Here are 11 films with (001) faces. For each one the table gives the work function, mean nearest-neighbour distance and surface energy. These are calculated values, from r2SCAN runs in the unnamed code.

| crystal | crystal structure | film | work function (eV) | mean nearest-neighbour distance (Å) | surface energy (J/m²) |
|---|---|---|---|---|---|
| Sr2CuO3(001) | Immm | 6.3 Å | 2.0 | 2.1421 | 0.709 |
| HfN(001) | rock salt | 9.0 Å | 2.2 | 2.1825 | 1.715 |
| TiSi2(001) | Fddd | 10.6 Å | 3.6 | 2.5050 | 2.007 |
| HfVN2(001) | Pmmn | 5.1 Å | 3.8 | 2.0934 | 2.543 |
| Ti(001) | fcc | 10.1 Å | 4.0 | 2.7996 | 1.753 |
| WMo2Si6(001) | C222 | 13.2 Å | 4.1 | 2.5051 | 2.056 |
| V3Cu2(001) | I4/mmm | 13.7 Å | 4.6 | 2.5319 | 2.297 |
| RhSb2(001) | P2_1/c | 12.0 Å | 4.6 | 2.5816 | 0.938 |
| CoNiSi4(001) | C2/m | 12.9 Å | 5.1 | 2.2819 | 1.991 |
| Au2Pd(001) | I4/mmm | 18.1 Å | 5.2 | 2.8034 | 1.168 |
| AuO(001) | C2/c | 7.7 Å | 5.9 | 1.9849 | 1.210 |

The mean nearest-neighbour distance says little about the work function here. The two do not follow each other in any clear way. The work function ranges from 2.0 eV for Sr2CuO3(001) to 5.9 eV for AuO(001).